Minimum direct gaps across crystals of space group Imm2

This table covers 10 crystals of space group Imm2. It shows minimum direct gaps. These were computed with PBEsol, using FLEUR MaX-R8.1. Mean atomic mass comes from the formula alone. No calculation is needed.

| crystal | minimum direct gap (eV) | mean atomic mass (u) |
|---|---|---|
| Al2GaAs3 | 1.352 | 58.08 |
| Al2BAs3 | 0.916 | 48.26 |
| Al2GaSb2As | 0.508 | 73.69 |
| Zn2HgS3 | 0.925 | 71.25 |
| AlGaInN3 | 1.172 | 42.26 |
| ZnCd2Te3 | 0.757 | 112.17 |
| Al2GaSb3 | 0.886 | 81.49 |
| AlIn2SbP2 | 0.302 | 73.39 |
| GaIn2P3 | 0.807 | 65.38 |
| AlGaInSb3 | 0.198 | 96.13 |

The largest minimum direct gap in the table belongs to Al2GaAs3. The smallest belongs to AlGaInSb3. Crystals with a higher mean atomic mass mostly have a smaller minimum direct gap. Compare ZnCd2Te3 with AlIn2SbP2. ZnCd2Te3 has the higher mean atomic mass: 112.17 u against 73.39 u. Its minimum direct gap is larger, though: 0.757 eV against 0.302 eV.